GPAW 26.7.0 calculations with HSE06@PBE gave the ionisation energy and band gap of the 11 films with (10-10) faces set out in the table. Before these calculations, all structures were relaxed with PBE.

```
crystal            crystal structure                     film  ionisation energy (eV)  band gap (eV)
LiCl(10-10)                        –  14 Å, Cl at the surface                   8.532           7.06
AlN(10-10)                  wurtzite                    8.1 Å                   6.523           3.75
CsTlI2(10-10)                  P-3m1                   18.0 Å                   6.067           3.55
Mg3Te2Se(10-10)                    –  12 Å, Se at the surface                   6.320           3.13
SiGe(10-10)                     R-3m          3.4 Å, H-capped                   5.679           3.07
ZnS(10-10)                    P6_3mc                   10.0 Å                   6.677           3.04
ZnSe(10-10)                 wurtzite                    7.0 Å                   6.408           2.75
ZnTe(10-10)                 wurtzite                   11.3 Å                   5.698           2.40
NaS(10-10)                     P-62m                    4.4 Å                   4.192           2.25
Ga5InAs3P3(10-10)               P31m                   12.0 Å                   5.522           1.87
InP(10-10)                  wurtzite                    7.3 Å                   5.606           1.74
```

On the whole, crystals with a higher ionisation energy also have a larger band gap. The tendency is not without exceptions. It does not hold for ZnS(10-10) against CsTlI2(10-10): ionisation energy 6.677 eV against 6.067 eV, but band gap 3.04 eV against 3.55 eV, so the band gap of ZnS(10-10) is smaller.